### Crystals that contain lithium and their elastic constant C44, elastic constant C13 and density

The elastic constant C44, elastic constant C13 and density were calculated for 12 crystals that contain lithium. The method is PBEsol. The program is VASP.

| crystal | C44 (GPa) | C13 (GPa) | density (g/cm³) |
|---|---|---|---|
| KLiHgTe2 (I-4m2) | 4 | 12.3 | 5.55 |
| LiYTe2 (R-3m) | 19 | 20.8 | 5.30 |
| LiInSe (P4/mmm) | 5 | -1.1 | 4.54 |
| Li4PbSe2I2 (P4/mmm) | 8 | 17.2 | 4.43 |
| LiAlTe2 (I-42d) | 18 | 26.4 | 4.06 |
| LiSbS2 (R-3m) | 26 | 27.3 | 4.05 |
| LiAlGeO4 (I-4) | 56 | 57.2 | 3.32 |
| CaLiAs (P-6m2) | 17 | 7.7 | 3.22 |
| LiAlC2O6 (R-3) | 24 | 21.2 | 2.94 |
| LiBrF6 (R-3) | 4 | 4.2 | 2.75 |
| Li3BrCl2 (I4/mmm) | 23 | 19.2 | 2.72 |
| KLiS (P4/nmm) | 16 | 20.3 | 2.06 |

- No clear tendency connects the density with the elastic constant C44 in these crystals.
- The 3 crystals that contain tellurium have a mean density of 4.97 g/cm³. The others have a mean of 3.34 g/cm³.
- The density is highest for KLiHgTe2 (5.55 g/cm³) and lowest for KLiS (2.06 g/cm³).